For 7 films with (11-20) faces I calculated the band gap, surface energy, mean nearest-neighbour distance and density of states near the Fermi level with PBEsol, using Quantum ESPRESSO, and the following table sets out the results.

```
crystal        crystal structure    film  band gap (eV)  surface energy (J/m²)  mean nearest-neighbour distance (Å)  DOS within 0.2 eV of the Fermi level (states/eV per atom)
Bi(11-20)                   R-3m  13.6 Å          0.000                    0.5                               3.0383                                                       0.31
Al2PN(11-20)                R-3m   9.4 Å          0.000                    0.4                               2.0272                                                       0.14
NbN(11-20)             NiAs type   5.9 Å          0.000                    2.9                               2.0649                                                       0.70
PtRu(11-20)              WC type   6.8 Å          0.000                    2.8                               2.5750                                                       1.50
ZrNbCN(11-20)                R3m   6.4 Å          0.000                    3.1                               2.1052                                                       0.41
ZnSiP2(11-20)                R3m   5.7 Å          0.000                    0.8                               2.2313                                                       0.39
HfNbC2(11-20)              P-6m2   6.4 Å          0.000                    3.7                               2.1311                                                       0.62
```

If we sort the table by surface energy, Al2PN(11-20) comes at one end with 0.4 J/m² and HfNbC2(11-20) at the other with 3.7 J/m². Broadly, I see surface energy and density of states near the Fermi level rising and falling together here, in the sense that a higher surface energy tends to come with a higher density of states near the Fermi level.

I would point to ZrNbCN(11-20) and PtRu(11-20) as a case that goes against this. Although ZrNbCN(11-20) has the higher surface energy (3.1 J/m², compared with 2.8 J/m²), its density of states near the Fermi level (0.41 states/eV per atom) is lower than that of PtRu(11-20) (1.50 states/eV per atom). If I average the surface energy over the 3 crystals that contain niobium, I get 3.2 J/m². For the rest the mean is 1.1 J/m².